## Computed Young's modulus, density and elastic constant C44 of crystals of two elements

The table lists the Young's modulus, density and elastic constant C44 of 12 crystals of two elements, calculated with r2SCAN in the unnamed code.

```
crystal   structure  Young's modulus (GPa)  density (g/cm³)  C44 (GPa)
SiC           P-6m2                    403             3.04        116
Al3Rh    Cu3Au type                    162             5.37         66
TlCl      rock salt                     18             5.97          3
CaB6          Pm-3m                    230             2.46         46
La2O3         P-4m2                    101             5.79         23
LaP       rock salt                    118             5.04         37
FeCo      CsCl type                    293             8.33        147
Lu2O3         P-3m1                    135            10.42         91
ZrH2         I4/mmm                     73             5.64         31
AuPd      CsCl type                     93            15.47         85
ThPb2        P4/nmm                     44            11.45          3
W2N           P-31m                    348            17.24        190
```

Where the elastic constant C44 is higher, the Young's modulus is usually higher too. One departure from the trend concerns Lu2O3 and CaB6. The elastic constant C44 is 91 GPa for Lu2O3 and 46 GPa for CaB6, while the Young's modulus is 135 GPa and 230 GPa respectively, so the Young's modulus of Lu2O3 is lower. Another counterexample is AuPd, whose elastic constant C44 is higher than that of LaP (85 GPa against 37 GPa), while its Young's modulus, at 93 GPa, is lower than the 118 GPa of LaP.